We calculate the maximum atomic spin moments of 7 crystals that contain calcium with LDA, using VASP 6.6.1, and collect the results in the table below. The structures come from a prior relaxation with r2SCAN. The mean atomic mass does not come from the calculations. It follows from the formula.

```
crystal            max. spin moment of an atom (μB)  mean atomic mass (u)
CaMn2Si4O12 (C2)                               3.56                 23.91
CaFe2Si4O12 (C2)                               4.01                 24.01
CaCo2Si4O12 (C2)                               2.86                 24.33
Ca2Co2O5 (Pbam)                                1.68                 30.89
Ca2RhO4 (Cmce)                                 0.19                 35.29
SrCaZrVO6 (F-43m)                              0.69                 36.59
Ca4RhIrO8 (C2/m)                               0.29                 41.67
```

In most cases a larger maximum atomic spin moment comes with a lower mean atomic mass. A comparison of CaFe2Si4O12 and CaMn2Si4O12 runs against this tendency. CaFe2Si4O12 has the larger maximum atomic spin moment of the two (4.01 μB against 3.56 μB), while its mean atomic mass (24.01 u) is higher than that of CaMn2Si4O12 (23.91 u). CaFe2Si4O12 has the largest maximum atomic spin moment in the table (4.01 μB), and Ca2RhO4 has the smallest maximum atomic spin moment (0.19 μB).